The calculations used PBEsol in the unnamed plane-wave code and cover 12 crystals of space group I-4m2 that contain oxygen. For each, the table gives the formation energy, mean nearest-neighbour distance and band gap.

| crystal | formation energy (eV/atom) | mean nearest-neighbour distance (Å) | band gap (eV) |
|---|---|---|---|
| Ta2Bi3N3O4 | −0.9833 | 2.1541 | 0.000 |
| La3Mo2N3O4 | −2.1274 | 2.1302 | 0.000 |
| La3Ge2N3O4 | −1.8905 | 2.1193 | 0.733 |
| LaTa2AgO7 | −2.6723 | 2.0305 | 1.188 |
| LaNb2AgO7 | −2.5703 | 2.0267 | 0.885 |
| CsNaOs4O12 | −1.2392 | 2.0233 | 0.000 |
| LaNb2CuO7 | −2.5814 | 2.0112 | 0.000 |
| ErNbO4 | −2.9932 | 2.0050 | 0.000 |
| TiSnO4 | −2.3604 | 1.9832 | 2.405 |
| TiGeO4 | −2.3943 | 1.9010 | 2.515 |
| ZrHfTi2O8 | −3.2376 | 1.8464 | 3.528 |
| TiSiO4 | −2.8897 | 1.7973 | 2.151 |

Moving one element down its group gives the series TiSiO4 2.151 eV, TiGeO4 2.515 eV, TiSnO4 2.405 eV, and the band gap shows no steady trend. In most cases, the crystals with the larger mean nearest-neighbour distance have the smaller band gap. The tendency does not hold for LaTa2AgO7 and ErNbO4. Although LaTa2AgO7 has a larger mean nearest-neighbour distance, 2.0305 Å compared with 2.0050 Å, its band gap of 1.188 eV is larger than the 0.000 eV of ErNbO4.